Computed formation energy and band gap on the k-point mesh for crystals that contain iron

Using VASP at the PBE+U level, I obtained the formation energy and band gap on the k-point mesh for 12 crystals that contain iron, as tabulated below. Gaps under 0.1 eV are given as zero. The column of mean atomic masses reflects only the composition given by each formula, not the calculations.

```
crystal,mean atomic mass (u),formation energy (eV/atom),gap on the k-point mesh (eV)
Eu12Fe6Au (Im-3),124,0.21,0.00
BaFe2B2O7 (Cmcm),32,-2.50,3.35
Li4Mn5Fe3O16 (Cm),26,-1.95,0.42
GdFe6SiGe5 (Cmcm),68,-0.29,0.00
FeAgGe2O6 (C222),40,-1.65,1.71
Nb2CrFeO8 (Imm2),35,-2.60,1.77
Eu3Fe4Ge4 (Immm),88,-0.18,0.00
FeB2O4F (P1),20,-2.45,1.89
Sr2FeB6O12 (P-1),23,-2.90,3.91
GdAl6Fe6 (Immm),50,-0.37,0.00
VFeBi2O6 (C2/c),62,-1.87,1.29
Sr5Fe2WO10 (I4/mmm),50,-2.45,0.00
```

At the upper end of the formation energy values lies Eu12Fe6Au with 0.21 eV/atom. At the lower end lies Sr2FeB6O12 with -2.90 eV/atom. I observe a tendency for the mean atomic mass to increase along with the formation energy, with some exceptions. An exception is found for FeB2O4F and Nb2CrFeO8: the formation energy of FeB2O4F is higher (-2.45 eV/atom against -2.60 eV/atom), yet its mean atomic mass is lower (20 u against 35 u). The mean formation energy is -2.30 eV/atom for the 8 crystals that contain oxygen and -0.16 eV/atom for those that do not.